## Calculated density, Debye temperature, maximum zone-centre phonon frequency without LO shift and elastic constant C33 of crystals of space group P3m1 that contain carbon

The 11 crystals of space group P3m1 that contain carbon in the table below were treated with PBE in VASP, and their calculated density, Debye temperature, maximum zone-centre phonon frequency without LO shift and elastic constant C33 are listed.

| crystal | density (g/cm³) | elastic Debye temperature (K) | max. phonon at Γ, no LO shift (cm⁻¹) | C33 (GPa) |
|---|---|---|---|---|
| ZrWC | 10.96 | 373.9 | 608 | 410 |
| TaNbC | 11.25 | 457.4 | 630 | 460 |
| AlWCN | 8.19 | 443.4 | 745 | 420 |
| Si5SnC6 | 4.01 | 905.9 | 908 | 486 |
| HfWC | 14.65 | 390.3 | 637 | 457 |
| TaVC | 10.77 | 481.6 | 646 | 448 |
| MoSi3C4 | 4.26 | 851.2 | 817 | 495 |
| SiC2 | 3.21 | 1241.0 | 1104 | 668 |
| BaZn2TeC | 5.94 | 203.6 | 500 | 110 |
| Si4SnC5 | 4.17 | 871.4 | 905 | 473 |
| Nb2CO | 6.43 | 365.8 | 655 | 408 |

Values of the elastic constant C33 range from 110 GPa for BaZn2TeC to 668 GPa for SiC2. The Debye temperature and the elastic constant C33 broadly increase together across the table. The comparison of AlWCN with HfWC runs counter to this trend. Although AlWCN has the higher Debye temperature of the two (443.4 K against 390.3 K), its elastic constant C33 is lower (420 GPa against 457 GPa). Crystals that contain silicon, of which there are 4, show a mean elastic constant C33 of 530 GPa, against 388 GPa for the rest of the table.

PBE usually gives volumes slightly larger than measured, and so densities slightly too low.